### Data set on crystals of the CdI2 type: elastic constant C33 and lattice parameter a

In the table, 12 crystals of the CdI2 type are listed together with their elastic constant C33 and lattice parameter a, obtained from PBE+D3(BJ) calculations performed in the unnamed code.

\begin{tabular}{lrr}
\hline
crystal & C33 (GPa) & a (Å) \\
\hline
NbTe2 & 60.2 & 3.634 \\
TaS2 & 59.6 & 3.330 \\
ZrS2 & 45.7 & 3.635 \\
SnSe2 & 31.0 & 3.840 \\
TiSe2 & 62.0 & 3.482 \\
VS2 & 56.4 & 3.140 \\
HfSe2 & 45.6 & 3.717 \\
GeSe2 & 27.7 & 3.600 \\
PtTe2 & 78.3 & 4.055 \\
HfS2 & 43.2 & 3.606 \\
ZrTe2 & 62.7 & 3.876 \\
PtS2 & 38.8 & 3.584 \\
\hline
\end{tabular}

For the crystals listed here, the lattice parameter a and the elastic constant C33 appear to be unrelated.